## Point defects in crystals that contain germanium: defect formation energy, density of states near the Fermi level and maximum shift of a host atom

The defect formation energy, density of states near the Fermi level and maximum shift of a host atom of 6 point defects in crystals that contain germanium are given in the table below. None of these values is measured: each was calculated with PBE in Quantum ESPRESSO.

```
crystal	crystal structure	defect	defect formation energy (eV)	DOS within 0.4 eV of the Fermi level (states/eV per atom)	max. shift of a host atom (Å)
Ti4Si3Ge	Cmmm	Ge-on-Si antisite (next to 2 Ge, 2 Si and 8 Ti), cell of 32 atoms	0.145	0.645	0.09
SrPd2Ge2	I4/mmm	Pd-on-Ge antisite, cell of 25 atoms	0.528	0.538	0.15
SiGe4Sn3	P3m1	Sn interstitial, cell of 33 atoms	0.968	0.245	2.03
W2SiGe	Pmm2	W vacancy (next to 4 Ge and 2 Si), cell of 31 atoms	1.354	0.450	0.16
Ti8Si7Ge	P2/m	Ti vacancy (next to 8 Si and 4 Ti), cell of 31 atoms	1.562	0.667	0.15
MoSiGe	I4mm	Ge vacancy, cell of 26 atoms	2.395	0.405	0.19
```

Crystals whose maximum shift of a host atom is larger mostly turn out to have a lower density of states near the Fermi level. The Ti vacancy in Ti8Si7Ge and the Ge-on-Si antisite in Ti4Si3Ge are a case where the tendency fails, since the Ti vacancy in Ti8Si7Ge has the larger maximum shift of a host atom (0.15 Å compared with 0.09 Å) but a density of states near the Fermi level that is higher (0.667 states/eV per atom compared with 0.645 states/eV per atom). The maximum shift of a host atom is largest for the Sn interstitial in SiGe4Sn3, at 2.03 Å, and smallest for the Ge-on-Si antisite in Ti4Si3Ge, at 0.09 Å.

All defects considered here are neutral, and the energies refer to exchanging atoms with the pure elements.